We now look at 9 crystals that contain nitrogen. Their volume per atom and band gap, as given below, come from r2SCAN calculations carried out in VASP 6.6.1.

| crystal | volume per atom (Å³) | band gap (eV) |
|---|---|---|
| Hf3N4 (Fd-3m) | 13.1 | 1.3 |
| Ga4P3N (P-43m) | 17.7 | 0.1 |
| Al2BN3 (P3m1) | 9.0 | 3.7 |
| In4Sb3N (P3m1) | 30.0 | 0.0 |
| Al4Sb3N (Pm) | 23.4 | 0.0 |
| Ga3AlN4 (P1) | 11.1 | 2.6 |
| Ga3Sb2N (P3m1) | 22.9 | 0.0 |
| Ga3AlN4 (Pm) | 11.2 | 2.9 |
| Sr2MoNO6 (I4/m) | 12.2 | 0.0 |

Averaged over the 4 crystals that contain aluminium, the band gap is 2.3 eV, compared with 0.3 eV for the remaining crystals. There is a general tendency for the volume per atom to be smaller in crystals whose band gap is larger. Not every pair follows this. Although Ga4P3N has a larger band gap than Sr2MoNO6 (0.1 eV against 0.0 eV), its volume per atom is larger (17.7 Å³ against 12.2 Å³).